### Crystals of space group P6_3/m: density and volume per atom

Here are 16 crystals of space group P6_3/m together with their density and volume per atom. These values are calculated, not measured: the method is PBE, and the program is VASP. One column is different: the mean atomic mass is simply taken from the formula of each crystal.

```
crystal   density (g/cm³)  volume per atom (Å³)  mean atomic mass (u)
MoH3                  6.1                  6.77                  24.7
B3C2                  2.7                  6.87                  11.3
TaH3                 10.0                  7.63                  46.0
B4C3                  2.4                  7.87                  11.3
Si3N4                 3.1                 10.62                  20.0
Al3C2                 2.8                 12.35                  21.0
Nb3C                  7.9                 15.20                  72.7
Al6W                  5.2                 15.83                  49.4
Si3B4                 1.9                 16.15                  18.2
CdS3                  4.4                 19.49                  52.1
Sr3AlN3               4.0                 19.59                  47.4
In3Mo3Te              7.7                 23.45                 108.6
Ba3AlN3               4.7                 24.40                  68.7
Be3Te4                4.6                 27.82                  76.8
Ca3TlRh               4.8                 29.68                  85.5
SiSe3                 3.5                 31.60                  66.2
```

If we sort by volume per atom, SiSe3 comes out on top with 31.60 Å³ and MoH3 ends up last with 6.77 Å³. As a rule, volume per atom and mean atomic mass move together in this table. A larger volume per atom tends to come with a higher mean atomic mass, though not in every case.

An exception appears with Si3B4 and TaH3. Although Si3B4 has the larger volume per atom (16.15 Å³ against 7.63 Å³), its mean atomic mass of 18.2 u is lower than the 46.0 u of TaH3. Among the crystals, 4 contain carbon. Their volume per atom averages 10.57 Å³, and that of the other crystals averages 19.42 Å³.